## Maximum shift of a host atom, defect formation energy and outward shift of the neighbours of point defects in crystals that contain cadmium

Below are maximum shift of a host atom, defect formation energy and outward shift of the neighbours of 10 point defects in crystals that contain cadmium. We calculated them with UPET 0.3.1 at the PET-OMat-S level.

```
crystal        crystal structure                                                                                     defect  max. shift of a host atom (Å)  defect formation energy (eV)  mean outward shift of neighbours (Å)
CdSe                      Cmc2_1                    Se vacancy, −0.8% biaxial strain in the (11-20) plane, cell of 31 atoms                           0.74                          1.10                                 -0.31
Al8CdCu3                    Cmmm                          Cd-on-Al antisite (next to 5 Al, 2 Cd and 2 Cu), cell of 24 atoms                           0.19                          0.51                                  0.05
Cd2SeS                     P-4m2                Se-on-S antisite, +1.5% biaxial strain in the (001) plane, cell of 32 atoms                           0.09                          0.05                                  0.09
Sr5CdO6                     Pmmm                                                 Sr vacancy (site 3 of 3), cell of 23 atoms                           0.20                          7.36                                  0.19
Cd2HgS3                     P3m1  Hg-on-Cd antisite (site 2 of 2), −1% biaxial strain in the (0001) plane, cell of 24 atoms                           0.02                          1.06                                  0.02
Zn4CdSe5                     R3m                                                 Se vacancy (site 3 of 5), cell of 29 atoms                           0.74                          3.56                                 -0.22
CdZnS2                       R3m                                        S vacancy (next to 1 Cd and 3 Zn), cell of 27 atoms                           1.07                          3.03                                 -0.07
Al2CdSe4                     I-4                                                 Al vacancy (site 1 of 2), cell of 34 atoms                           0.91                          4.07                                 -0.47
ZnCdSe2                    P-4m2                        Se vacancy, +3% biaxial strain in the (001) plane, cell of 31 atoms                           0.74                          2.59                                 -0.10
Mg2ZnCd4HgTe8               Imm2                                          Zn-on-Mg antisite (site 1 of 2), cell of 32 atoms                           0.10                          0.89                                 -0.10
```

Of all entries, the Sr vacancy in Sr5CdO6 has the highest defect formation energy, 7.36 eV. The Se-on-S antisite in Cd2SeS has the lowest one, 0.05 eV. Crystals with a higher defect formation energy mostly have a larger maximum shift of a host atom as well. An example against the trend: the Sr vacancy in Sr5CdO6 has a defect formation energy of 7.36 eV, the S vacancy in CdZnS2 one of 3.03 eV. The maximum shift of a host atom of the Sr vacancy in Sr5CdO6 is 0.20 Å, which is smaller than 1.07 Å for the S vacancy in CdZnS2. Defect energies are given for atoms exchanged with the pure elements. The defects themselves are neutral.